For 6 crystals that contain fluorine, we calculated the densities of states near the Fermi level with WC, using FLEUR MaX-R8.1. The results are collected in the following table. The structures used here come from an earlier relaxation with PBEsol. The column with the mean atomic mass needs no calculation, since the formula alone determines it.

\begin{tabular}{lrr}
\hline
crystal & DOS within 0.2 eV of the Fermi level (states/eV per atom) & mean atomic mass (u) \\
\hline
KFeF3 (cubic perovskite) & 0.770 & 30.4 \\
KCoF3 (cubic perovskite) & 0.912 & 31.0 \\
CuSnF6 (R-3) & 0.879 & 37.0 \\
PdF2 (rutile) & 0.769 & 48.1 \\
NiHgF3 (cubic perovskite) & 0.479 & 63.3 \\
Au5Br4F (I4/mmm) & 0.349 & 132.3 \\
\hline
\end{tabular}

KCoF3 has the highest density of states near the Fermi level of all entries (0.912 states/eV per atom), while Au5Br4F has the lowest (0.349 states/eV per atom). On the whole, a higher density of states near the Fermi level tends to come with a lower mean atomic mass. An exception: KCoF3 has a density of states near the Fermi level of 0.912 states/eV per atom and KFeF3 one of 0.770 states/eV per atom, so the density of states near the Fermi level of KCoF3 is higher. Even so, the mean atomic mass of KCoF3 (31.0 u) is higher than that of KFeF3 (30.4 u).